Computed lattice parameter a, band gap and maximum zone-centre phonon frequency without LO shift of crystals with the rock-salt structure that contain nitrogen

Using VASP and SCAN, the lattice parameter a, band gap and maximum zone-centre phonon frequency without LO shift were calculated for 6 crystals with the rock-salt structure that contain nitrogen. The results are tabulated below. Unlike the other columns, the mean atomic mass is obtained from the formula rather than from the calculations.

| crystal | a (Å) | mean atomic mass (u) | band gap (eV) | max. phonon at Γ, no LO shift (cm⁻¹) |
|---|---|---|---|---|
| ZrN | 4.5849 | 53 | 0.0 | 486.76 |
| TaN | 4.3830 | 97 | 0.0 | 376.57 |
| GaN | 4.2136 | 42 | 1.1 | 246.59 |
| HfN | 4.4974 | 96 | 0.0 | 497.12 |
| AlN | 4.0272 | 20 | 5.5 | 470.78 |
| YN | 4.8909 | 51 | 0.6 | 177.68 |

The mean atomic masses and band gaps broadly run against each other: where the mean atomic mass is higher, the band gap is mostly smaller.